# Mean nearest-neighbour distance and density across a set of crystals of space group I422

The values in this table were calculated, not taken from elsewhere: mean nearest-neighbour distance and density for 9 crystals of space group I422, from SevenNet-l3i5 runs in SevenNet. The mean atomic mass was derived from the formula rather than from the runs.

<table>
<tr><th>crystal</th><th>mean atomic mass (u)</th><th>mean nearest-neighbour distance (Å)</th><th>density (g/cm³)</th></tr>
<tr><td>In4NiAg</td><td>104</td><td>2.844</td><td>8.30</td></tr>
<tr><td>Cr4BC</td><td>38</td><td>2.155</td><td>6.94</td></tr>
<tr><td>TiFeSb4</td><td>98</td><td>2.827</td><td>8.06</td></tr>
<tr><td>Al4CuRh</td><td>46</td><td>2.564</td><td>5.00</td></tr>
<tr><td>KLiSn4Cl10</td><td>55</td><td>2.737</td><td>3.22</td></tr>
<tr><td>Hf4AlGa</td><td>135</td><td>2.797</td><td>11.19</td></tr>
<tr><td>Al4CuPt</td><td>61</td><td>2.590</td><td>6.54</td></tr>
<tr><td>Al4CuRu</td><td>45</td><td>2.564</td><td>4.84</td></tr>
<tr><td>MnFeGe4</td><td>67</td><td>2.544</td><td>7.62</td></tr>
</table>

There was a general tendency for a higher mean atomic mass to go with a larger mean nearest-neighbour distance. One exception was MnFeGe4: its mean atomic mass was higher than that of KLiSn4Cl10 (67 u against 55 u), yet its mean nearest-neighbour distance was smaller (2.544 Å against 2.737 Å). The mean nearest-neighbour distance ranged from 2.155 Å for Cr4BC up to 2.844 Å for In4NiAg.